### Calculated formation energy, lattice parameter a and density for crystals with the fluorite structure

The following table gives the formation energy, lattice parameter a and density for 8 crystals with the fluorite structure. These values come from PBEsol calculations carried out in VASP 6.6.1. No calculation enters the mean atomic mass, which is fixed by the chemical formula.

| crystal | formation energy (eV/atom) | a (Å) | mean atomic mass (u) | density (g/cm³) |
|---|---|---|---|---|
| ScI2 | -0.99 | 7.227 | 99.6 | 5.26 |
| ScBr2 | -1.39 | 6.670 | 68.3 | 4.58 |
| ScCl2 | -1.68 | 6.266 | 38.6 | 3.13 |
| AuGe2 | 0.06 | 6.199 | 114.1 | 9.54 |
| HfSi2 | 0.20 | 6.186 | 78.2 | 6.58 |
| NbSi2 | 0.31 | 5.979 | 49.7 | 4.63 |
| NiAs2 | -0.17 | 5.782 | 69.5 | 7.17 |
| CuW2 | 1.12 | 5.759 | 143.7 | 15.00 |

Values of the lattice parameter a lie between 5.759 Å, for CuW2, and 7.227 Å, for ScI2. Crystals with a larger lattice parameter a tend to have a lower formation energy. The trend does not hold for ScI2 and ScCl2. Although the lattice parameter a of ScI2 is larger (7.227 Å compared with 6.266 Å), its formation energy is higher, at -0.99 eV/atom against -1.68 eV/atom. Along the series ScCl2 6.266 Å, ScBr2 6.670 Å, ScI2 7.227 Å, each step down the group raises the lattice parameter a.